Data on crystals of the CdI2 type: lattice parameter c, band gap and mean nearest-neighbour distance

For 10 crystals of the CdI2 type, the lattice parameter c, band gap and mean nearest-neighbour distance were calculated with PBE+rVV10L using VASP, and the results are given below. No calculation is needed for the mean atomic mass, which follows from the formula.

| crystal | c (Å) | band gap (eV) | mean atomic mass (u) | mean nearest-neighbour distance (Å) |
|---|---|---|---|---|
| Nb2C | 4.974 | 0.00 | 65.94 | 2.1936 |
| HfTe2 | 6.727 | 0.00 | 144.56 | 2.8880 |
| RhTe2 | 5.388 | 0.00 | 119.37 | 2.6608 |
| TiSe2 | 6.062 | 0.00 | 68.60 | 2.5583 |
| PtSe2 | 5.016 | 0.00 | 117.67 | 2.5372 |
| HfSe2 | 6.277 | 0.38 | 112.14 | 2.6793 |
| SnS2 | 6.032 | 1.38 | 60.94 | 2.5929 |
| MgI2 | 6.991 | 3.49 | 92.70 | 2.9322 |
| MgBr2 | 6.423 | 4.26 | 61.37 | 2.6866 |
| MgCl2 | 6.012 | 5.44 | 31.74 | 2.5136 |

At 6.991 Å, the lattice parameter c of MgI2 is the largest in the table. The smallest is that of Nb2C, at 4.974 Å. Across the table, the lattice parameter c tends to be larger in crystals whose mean nearest-neighbour distance is larger. RhTe2 and TiSe2 go against this tendency. The mean nearest-neighbour distance of RhTe2 is larger (2.6608 Å against 2.5583 Å), yet its lattice parameter c is smaller: 5.388 Å against 6.062 Å. The lattice parameter c increases steadily in the series MgCl2 6.012 Å, MgBr2 6.423 Å, MgI2 6.991 Å.